Listed here are the electron affinity and ionisation energy of 9 films with (001) faces, as obtained from PBE calculations run in Quantum ESPRESSO 7.5.

| crystal | crystal structure | film | electron affinity (eV) | ionisation energy (eV) |
|---|---|---|---|---|
| SnSiO4(001) | P2_1 | 9.4 Å | 5.6 | 8.159 |
| ZnF2(001) | rutile | 4.8 Å | 4.1 | 7.951 |
| CdSnO3(001) | Pnma | 11.1 Å | 6.0 | 6.612 |
| Al4GeO8(001) | C2/m | 15.2 Å | 4.7 | 6.582 |
| ZnSn2O5(001) | Cmcm | 15.6 Å | 5.8 | 6.490 |
| Ag2CO3(001) | P2_1/m | 5.0 Å | 4.3 | 5.792 |
| LaLuO3(001) | Pnma | 5.8 Å | 2.2 | 5.244 |
| Ge(001) | diamond | 13.0 Å, H-capped | 4.0 | 4.624 |
| PbS(001) | rock salt | 18.0 Å | 3.3 | 4.488 |

Of the crystals in the table, CdSnO3(001) has the largest electron affinity (6.0 eV) and LaLuO3(001) the smallest (2.2 eV). Crystals with a larger electron affinity mostly have a higher ionisation energy as well.

One exception is ZnSn2O5(001). Its electron affinity is larger than that of ZnF2(001) (5.8 eV against 4.1 eV), and still its ionisation energy, at 6.490 eV, is lower than that of ZnF2(001), at 7.951 eV. Likewise, CdSnO3(001) does not follow the tendency when set beside SnSiO4(001). Although CdSnO3(001) has a larger electron affinity than SnSiO4(001) (6.0 eV and 5.6 eV), its ionisation energy is lower, at 6.612 eV against 8.159 eV for SnSiO4(001). If we separate the 3 crystals that contain tin from the rest, their mean electron affinity is 5.8 eV, against 3.8 eV for the rest.